Quantum ESPRESSO 7.5 was used with PBEsol to calculate the maximum zone-centre phonon frequency without LO shift and band gap of 11 crystals of space group Pmm2. The table gives the results. The column of mean atomic mass is not output of the calculations. It is taken from the formula.

```
crystal     mean atomic mass (u)  max. phonon at Γ, no LO shift (cm⁻¹)  band gap (eV)
GaInAsP                       73                                 318.7           0.25
WMoN2                         77                                 584.7           0.00
BaSrZrTiO6                    46                                 779.3           2.46
BAsC2                         27                                 964.3           0.00
YSc2InN4                      44                                 591.8           0.68
YCuSO                         50                                 480.6           0.00
ZrTiPb2O6                     65                                 713.9           2.30
Ga6Sb5P                       88                                 333.9           0.00
In6Sb5P                      111                                 293.5           0.00
Al6Sb5P                       67                                 399.1           0.58
ZnCdTeSe                      96                                 187.1           0.48
```

For BAsC2, the maximum zone-centre phonon frequency without LO shift is 964.3 cm⁻¹. No other crystal here reaches that. At the other end stands ZnCdTeSe, with 187.1 cm⁻¹. In most pairs of crystals, the one with the higher mean atomic mass has the lower maximum zone-centre phonon frequency without LO shift. WMoN2 and Al6Sb5P break the tendency. With 77 u, the mean atomic mass of WMoN2 is higher than the 67 u of Al6Sb5P. Its maximum zone-centre phonon frequency without LO shift, 584.7 cm⁻¹, is higher than the 399.1 cm⁻¹ of Al6Sb5P. The mean maximum zone-centre phonon frequency without LO shift is 336.3 cm⁻¹ for the 4 crystals that contain phosphorus. It is 614.5 cm⁻¹ for the remaining ones. Consider Al6Sb5P 399.1 cm⁻¹, Ga6Sb5P 333.9 cm⁻¹, In6Sb5P 293.5 cm⁻¹. Only one element changes, moving down a group. Each step lowers the maximum zone-centre phonon frequency without LO shift.